## Fermi velocity and density of states near the Fermi level in a set of crystals of three elements

Below you'll find Fermi velocity and density of states near the Fermi level of 12 crystals of three elements, as calculated with vdW-DF-cx in Quantum ESPRESSO. For the structures themselves, a prior relaxation with PBE was used. Keep in mind that the mean atomic mass is simply worked out from the formula.

| crystal | structure | mean Fermi velocity (×10⁵ m/s) | DOS within 0.2 eV of the Fermi level (states/eV per atom) | mean atomic mass (u) |
|---|---|---|---|---|
| TaNbN2 | P3m1 | 3.235 | 0.252 | 75.5 |
| Mg2GaPt | F-43m | 10.026 | 0.269 | 78.4 |
| ZrTaC2 | R-3m | 7.162 | 0.289 | 74.0 |
| ZnSiSb2 | P3m1 | 3.854 | 0.300 | 84.2 |
| GaAg2Pt | F-43m | 10.115 | 0.343 | 120.1 |
| Li2GaPt | F-43m | 8.435 | 0.347 | 69.7 |
| TaWN2 | P-6m2 | 5.586 | 0.417 | 98.2 |
| TaNbC2 | P-6m2 | 5.947 | 0.448 | 74.5 |
| ZrTaGe2 | R-3m | 4.417 | 0.553 | 104.4 |
| ScHgGe | half-Heusler | 4.385 | 0.718 | 106.1 |
| ScTlGe | half-Heusler | 4.193 | 0.900 | 107.3 |
| ScInGe | half-Heusler | 4.178 | 0.985 | 77.5 |

Of all entries, GaAg2Pt shows the highest Fermi velocity, 10.115 ×10⁵ m/s, and TaNbN2 the lowest, 3.235 ×10⁵ m/s. Comparing Fermi velocity with density of states near the Fermi level across the table, I don't see a clear pattern. The 3 crystals that contain gallium have a mean Fermi velocity of 9.525 ×10⁵ m/s, the others one of 4.773 ×10⁵ m/s.